Listed below are 7 crystals of space group P-62m that contain fluorine with their lattice parameter a, minimum direct gap and density, calculated in VASP 6.6.1 at the PBEsol level.

| crystal | a (Å) | minimum direct gap (eV) | density (g/cm³) |
|---|---|---|---|
| SrF2 | 6.3594 | 6.77 | 4.84 |
| ThK2F6 | 6.5536 | 6.69 | 4.99 |
| ThCs2F6 | 7.1434 | 6.49 | 5.98 |
| BaF2 | 6.7475 | 6.35 | 5.63 |
| Mg2SnF6 | 5.1014 | 4.08 | 3.83 |
| Zn2SnF6 | 5.1268 | 3.25 | 4.83 |
| Y3CF5 | 6.5032 | 1.29 | 4.86 |

Every crystal holds the same place in the order of densities as in the order of lattice parameters a.